For 7 crystals of space group P-1 that contain oxygen, the bulk modulus, lattice parameter b and lattice parameter c given below were calculated with SevenNet-l3i5+D3(BJ), using SevenNet.

| crystal | bulk modulus (GPa) | b (Å) | c (Å) |
|---|---|---|---|
| Al2PO5 | 110.3 | 5.99 | 6.48 |
| Ca4Hf3SnO12 | 160.2 | 5.73 | 7.96 |
| Ca4HfSn3O12 | 157.8 | 5.72 | 7.95 |
| K2AgAuO4 | 54.0 | 5.64 | 5.94 |
| Hf2SiSnO8 | 212.6 | 5.52 | 5.55 |
| SiGeSn2O8 | 202.3 | 5.40 | 5.41 |
| SiGe2SnO8 | 220.4 | 5.32 | 5.32 |

In general, the bulk modulus is lower where the lattice parameter b is larger. Ca4Hf3SnO12 and K2AgAuO4 are one exception. Ca4Hf3SnO12 has the larger lattice parameter b of the two, 5.73 Å compared with 5.64 Å, while its bulk modulus, 160.2 GPa, is higher than that of K2AgAuO4, 54.0 GPa. The 3 crystals in the table that contain silicon differ in mean bulk modulus from the others: 211.8 GPa compared with 120.6 GPa.